Mean nearest-neighbour distance and surface energy across films with (010) faces

Mean nearest-neighbour distance and surface energy, calculated with PET-MAD-S 1.6 in UPET, for 12 films with (010) faces. Values are below.

```
crystal            crystal structure    film  mean nearest-neighbour distance (Å)  surface energy (J/m²)
AlGaS3(010)                       Cc   6.4 Å                                2.235                    0.5
Ba2Ge(010)                      Pnma   8.2 Å                                3.204                    0.5
PtSi(010)                       Pnma  10.8 Å                                2.388                    1.6
TiO2(010)                       Pnma   5.5 Å                                1.808                    0.5
InSe(010)                       Pnnm   5.6 Å                                2.753                    0.6
PtIrSi2(010)                  P2_1/m   8.9 Å                                2.362                    1.9
ScInN2(010)                     C2/m   8.2 Å                                2.174                    2.4
Ti2SiGe(010)                  P2_1/m   9.1 Å                                2.500                    1.8
ZnBe2CdTe3Se(010)                 Cm  10.3 Å                                2.397                    0.4
TaNbAs2(010)                    Imm2   5.2 Å                                2.558                    2.5
FeTe2(010)                      Pnnm  12.3 Å                                2.504                    0.8
HfTa3(010)                      Cmmm  11.8 Å                                2.829                    2.2
```

For mean nearest-neighbour distance, Ba2Ge(010) is at the top with 3.204 Å and TiO2(010) at the bottom with 1.808 Å. Mean nearest-neighbour distance shows no clear dependence on surface energy in these rows.